# Table: mean nearest-neighbour distance, band gap and density of crystals of four elements

For 10 crystals of four elements, the mean nearest-neighbour distance, band gap and density were calculated with PBE in the unnamed code. The results are given below. These calculations do not establish that every crystal listed can be made. Some are known only on paper.

| crystal | structure | mean nearest-neighbour distance (Å) | band gap (eV) | density (g/cm³) |
|---|---|---|---|---|
| Al2GaInP4 | P-4m2 | 2.4115 | 1.608 | 3.4 |
| YSc4AlN6 | Cm | 2.1865 | 0.286 | 4.5 |
| MgCd3HgTe5 | Imm2 | 2.8530 | 0.506 | 5.5 |
| CaMg2HgO4 | R3m | 2.2508 | 1.222 | 6.1 |
| ZrHfTi2O8 | I-4 | 1.9044 | 3.196 | 6.2 |
| KHf2TiO6 | Fm-3m | 2.2247 | 0.000 | 6.5 |
| TaSiGe4Pb2 | P-42m | 2.5431 | 0.000 | 6.8 |
| CoNiCuRh | Pmm2 | 2.5326 | 0.000 | 9.7 |
| TiNb3Ru5W | Pm | 2.6316 | 0.000 | 10.8 |
| Mn2HgIr4Ge | R-3m | 2.5838 | 0.000 | 16.0 |

The 3 crystals that contain oxygen have a mean band gap of 1.473 eV, against 0.343 eV for the others. In general, a higher density goes with a smaller band gap in this table. One exception is ZrHfTi2O8 compared with YSc4AlN6. Its density of 6.2 g/cm³ exceeds the 4.5 g/cm³ of YSc4AlN6, while its band gap of 3.196 eV is larger than the 0.286 eV of YSc4AlN6.